Table of substitution energy and distance to the site's neighbours for point defects in crystals that contain copper

17 point defects in crystals that contain copper. Columns: substitution energy and distance to the site's neighbours. Values calculated with PET-OMat-S+D3(BJ), run in UPET.

| crystal | crystal structure | defect | substitution energy (eV) | mean distance to neighbours (Å) |
|---|---|---|---|---|
| MgCu2SiS4 | Pmn2_1 | B-doped, cell of 32 atoms | 0.898 | 1.935 |
| GaInCu2S4 | I-4 | Mn-doped, cell of 32 atoms | 0.045 | 2.368 |
| Cu2ZnSnS4 | I-4 | Nb-doped, cell of 32 atoms | -0.492 | 2.341 |
| AlGaCu2S4 | I-4 | Ge-doped, cell of 32 atoms | 2.686 | 2.363 |
| Cu3AgI4 | P-43m | Cd-doped, cell of 32 atoms | 0.531 | 2.829 |
| InCuO2 | P6_3/mmc | Pb-doped, cell of 32 atoms | 2.061 | 2.354 |
| GaCuTeS | I2_12_12_1 | As-doped, cell of 32 atoms | 1.156 | 2.379 |
| InCuSe2 | I-42d | Ga-doped, cell of 32 atoms | 0.628 | 2.494 |
| CdCu2GeS4 | Pmn2_1 | Bi-doped, cell of 32 atoms | 1.426 | 2.638 |
| BaCuSi2P3 | P2_1/m | Sr-doped, cell of 42 atoms | 0.236 | 3.257 |
| NiCu2 | fluorite | Pt-doped, cell of 24 atoms | -0.295 | 2.455 |
| CuAg3Cl4 | P-43m | Mg-doped, cell of 32 atoms | -2.446 | 2.357 |
| CuSbS2 | Pnma | Ti-doped, cell of 32 atoms | -0.863 | 2.361 |
| Ga3CuAs2Te2 | P-4m2 | S-doped, cell of 32 atoms | -0.095 | 2.502 |
| Cu2ZnSnSe4 | I-42m | I-doped, cell of 40 atoms | 0.448 | 2.779 |
| GaCuSe2 | I-42d | Te-doped, cell of 32 atoms | 2.650 | 2.789 |
| CuInS2 | I-42d | Ag-doped, cell of 32 atoms | 0.344 | 2.497 |

Of all entries, Sr-doped BaCuSi2P3 has the largest distance to the site's neighbours and B-doped MgCu2SiS4 the smallest (3.257 Å and 1.935 Å). The table gives no clear link between substitution energy and distance to the site's neighbours. All defects are neutral, and defect energies are given for exchange of atoms with the pure elements.